Band gap and ionisation energy of films that contain phosphorus

Listed are 11 films that contain phosphorus with their band gap and ionisation energy, as calculated with rSCAN in GPAW 26.7.0. The underlying structures come from a prior relaxation with PBE.

```
crystal           crystal structure    film  band gap (eV)  ionisation energy (eV)
AlB2SbP2(11-20)                P3m1   7.2 Å          0.519                   5.127
InBP2(11-20)                    R3m   7.4 Å          0.751                   5.218
GaIn2As2P(100)                I-4m2   8.4 Å          1.183                   5.272
AlGaSbP(11-20)                  R3m   8.3 Å          1.221                   5.316
AlGa2SbP2(11-20)               P3m1   8.1 Å          1.209                   5.342
AlIn2As2P(010)                   Cm   8.4 Å          1.574                   5.514
Ga3AsP2(11-20)                 P3m1   7.9 Å          1.476                   5.564
GaP(10-10)                 wurtzite  13.4 Å          1.647                   5.566
AlGa2P3(100)                 Cmc2_1  11.6 Å          2.001                   5.884
BP(110)                 zinc blende   6.4 Å          0.882                   6.043
AlP(11-20)                 wurtzite  11.7 Å          2.195                   6.095
```

The ionisation energy and the band gap largely follow each other: a higher ionisation energy usually comes with a larger band gap. BP(110) departs from this. Its ionisation energy is higher than that of AlIn2As2P(010) (6.043 eV against 5.514 eV), yet its band gap is smaller (0.882 eV against 1.574 eV). The mean ionisation energy is 5.262 eV for the 3 crystals that contain antimony and 5.644 eV for the remainder.